The following table gives calculated band gap, volume per atom and density for 14 crystals that contain magnesium. The calculations used r2SCAN and were carried out in VASP.

```json
[
  {"crystal": "Na2MgC2O6", "structure": "R-3", "band gap (eV)": 5.211, "volume per atom (Å³)": 10.295, "density (g/cm³)": 2.790},
  {"crystal": "Mg2SnF6", "structure": "P-62m", "band gap (eV)": 4.372, "volume per atom (Å³)": 13.487, "density (g/cm³)": 3.848},
  {"crystal": "YMg2NbO6", "structure": "Cc", "band gap (eV)": 3.868, "volume per atom (Å³)": 12.947, "density (g/cm³)": 4.187},
  {"crystal": "MgZn2S3", "structure": "Imm2", "band gap (eV)": 3.114, "volume per atom (Å³)": 20.526, "density (g/cm³)": 3.388},
  {"crystal": "Mg2ZrSnO6", "structure": "I4/m", "band gap (eV)": 2.909, "volume per atom (Å³)": 12.147, "density (g/cm³)": 4.847},
  {"crystal": "Mg5CdO6", "structure": "Cm", "band gap (eV)": 2.678, "volume per atom (Å³)": 12.496, "density (g/cm³)": 3.654},
  {"crystal": "Mg4CdTe5", "structure": "R3m", "band gap (eV)": 2.227, "volume per atom (Å³)": 34.027, "density (g/cm³)": 4.136},
  {"crystal": "MgZn5O6", "structure": "P3m1", "band gap (eV)": 1.482, "volume per atom (Å³)": 11.861, "density (g/cm³)": 5.217},
  {"crystal": "Mg6SbAs3", "structure": "Cm", "band gap (eV)": 1.135, "volume per atom (Å³)": 22.488, "density (g/cm³)": 3.635},
  {"crystal": "Mg2Pb2Te3Se", "structure": "Fmm2", "band gap (eV)": 1.022, "volume per atom (Å³)": 38.134, "density (g/cm³)": 5.034},
  {"crystal": "MgZnAg6", "structure": "P4/mmm", "band gap (eV)": 0.000, "volume per atom (Å³)": 16.950, "density (g/cm³)": 9.024},
  {"crystal": "MgSnSeS", "structure": "Pmm2", "band gap (eV)": 0.000, "volume per atom (Å³)": 23.843, "density (g/cm³)": 4.423},
  {"crystal": "Mg3CuO4", "structure": "Pm-3m", "band gap (eV)": 0.000, "volume per atom (Å³)": 9.211, "density (g/cm³)": 4.517},
  {"crystal": "MgSnN2", "structure": "P3m1", "band gap (eV)": 0.000, "volume per atom (Å³)": 14.031, "density (g/cm³)": 5.060}
]
```

The table shows an inverse tendency between density and band gap. A higher density mostly comes with a smaller band gap. When MgZn5O6 and MgSnSeS are compared, the tendency is reversed: MgZn5O6 has the higher density, 5.217 g/cm³ against 4.423 g/cm³, yet its band gap is larger, 1.482 eV against 0.000 eV. Of the crystals listed, MgZnAg6 has the highest density (9.024 g/cm³) and Na2MgC2O6 has the lowest density (2.790 g/cm³).